# Values of work function, density of states near the Fermi level and maximum atomic spin moment across films with (110) faces

This table holds the work function, density of states near the Fermi level and maximum atomic spin moment for 12 films with (110) faces. None of it is measured: the numbers were computed with LDA, using SIESTA 5.4.2. Keep in mind that the geometries were taken from a PBEsol relaxation done beforehand.

```
crystal       crystal structure    film  work function (eV)  DOS within 0.2 eV of the Fermi level (states/eV per atom)  max. spin moment of an atom (μB)
TiCo2Sn(110)            Heusler   6.4 Å               4.294                                                       0.72                              0.00
Fe2PdPt(110)               Pmmm   4.3 Å               5.125                                                       0.92                              3.02
Al2CoAg(110)             P4/mmm   8.1 Å               4.743                                                       0.50                              0.00
FeCo(110)             CsCl type   9.9 Å               4.897                                                       0.73                              2.82
Ni(110)                     fcc  14.7 Å               4.417                                                       1.83                              0.74
CoNiSi2(110)               Pmm2   8.6 Å               5.035                                                       0.55                              0.00
MnFeNi2(110)               Pmmm   8.0 Å               4.800                                                       1.36                              3.48
FeNi2Pt(110)               Pmmm   6.3 Å               5.408                                                       1.06                              3.04
Al2CoCu(110)             P4/mmm   6.1 Å               4.756                                                       0.58                              0.02
FeNi2(110)                 Pmmm   8.1 Å               5.037                                                       1.06                              2.85
Fe(110)                     bcc   9.9 Å               4.918                                                       1.16                              2.48
VPtSi(110)         half-Heusler   6.1 Å               4.633                                                       0.90                              1.23
```

There is a rough trend in the table: a larger maximum atomic spin moment mostly comes with a higher density of states near the Fermi level. An exception to watch for is Fe2PdPt(110). Its maximum atomic spin moment of 3.02 μB is above the 0.74 μB of Ni(110), and still its density of states near the Fermi level (0.92 states/eV per atom) is lower than that of Ni(110) (1.83 states/eV per atom). If we take only the 5 crystals that contain cobalt, the density of states near the Fermi level averages 0.62 states/eV per atom. Over the remaining crystals it averages 1.18 states/eV per atom. The density of states near the Fermi level ranges from 0.50 states/eV per atom for Al2CoAg(110) up to 1.83 states/eV per atom for Ni(110).